Here you will find 10 point defects in crystals that contain molybdenum, each with its defect formation energy and maximum shift of a host atom as calculated in Quantum ESPRESSO at the rev-vdW-DF2 level.

| crystal | crystal structure | defect | defect formation energy (eV) | max. shift of a host atom (Å) |
|---|---|---|---|---|
| MoSe2 | P6_3/mmc | Se vacancy, +3.6% biaxial strain in the (0001) plane, cell of 23 atoms | 2.375 | 0.0 |
| TiMoTe2Se2 | P-6m2 | Ti vacancy, cell of 23 atoms | 2.123 | 0.0 |
| TaMoS4 | P-6m2 | H interstitial, cell of 25 atoms | -0.437 | 0.0 |
| HfMoTeS3 | P3m1 | S vacancy (site 3 of 3), cell of 23 atoms | 3.578 | 0.1 |
| ZrMoS4 | P-6m2 | S-on-Mo antisite, cell of 24 atoms | 4.626 | 0.1 |
| WMo3Te8 | P-6m2 | Te vacancy (site 4 of 4), cell of 35 atoms | 2.770 | 0.3 |
| MoTe2 | P6_3/mmc | F interstitial, +2% biaxial strain in the (0001) plane, cell of 25 atoms | -0.854 | 0.4 |
| WMoTe3Se | Cm | Se-on-W antisite (next to 3 Se and 3 Te), cell of 24 atoms | 2.634 | 0.6 |
| MoS2 | P6_3/mmc | S interstitial, cell of 25 atoms | 2.510 | 1.0 |
| Mo4Te2SeS5 | P3m1 | Te interstitial, cell of 37 atoms | 2.257 | 1.5 |

Knowing the defect formation energy of a crystal in this table tells you little about its maximum shift of a host atom.

Each defect is neutral, and its energy is taken relative to the pure elements, with which atoms are exchanged.